**Calculated elastic constant C11, c-axis phonon-limited resistivity at 300 K and bulk modulus for crystals of four elements**

Calculated data: elastic constant C11, c-axis phonon-limited resistivity at 300 K and bulk modulus of 9 crystals of four elements. Method: PBEsol. Program: unnamed code.

\begin{tabular}{lrrr}
\hline
crystal & C11 (GPa) & c-axis phonon-limited resistivity at 300 K (μΩ cm) & bulk modulus (GPa) \\
\hline
Al3PtRhRu (P4mm) & 307 & 7 & 213 \\
Zr2HfCN2 (P3m1) & 494 & 14 & 262 \\
TaAlCoRh (P4mm) & 362 & 14 & 226 \\
ZrHf2TiN4 (I4/mmm) & 611 & 17 & 280 \\
ZrHfTi2N4 (P4/mmm) & 515 & 19 & 281 \\
Ti4InSnC2 (P-6m2) & 296 & 37 & 144 \\
ZrTi2WC4 (I-4m2) & 623 & 39 & 290 \\
TaMoAsC (P3m1) & 361 & 43 & 250 \\
Ti2Ta2VN5 (P-6m2) & 592 & 201 & 319 \\
\hline
\end{tabular}

Bulk modulus and elastic constant C11 tend to rise together. Where the bulk modulus is higher, the elastic constant C11 is mostly higher. An example that breaks the trend is ZrHfTi2N4, whose bulk modulus of 281 GPa is higher than the 280 GPa of ZrHf2TiN4, but whose elastic constant C11 of 515 GPa is lower than the 611 GPa of ZrHf2TiN4.

The highest bulk modulus is that of Ti2Ta2VN5, at 319 GPa. The lowest bulk modulus is that of Ti4InSnC2, at 144 GPa. The mean bulk modulus is 286 GPa over the 4 crystals that contain nitrogen. Over the others it is 225 GPa.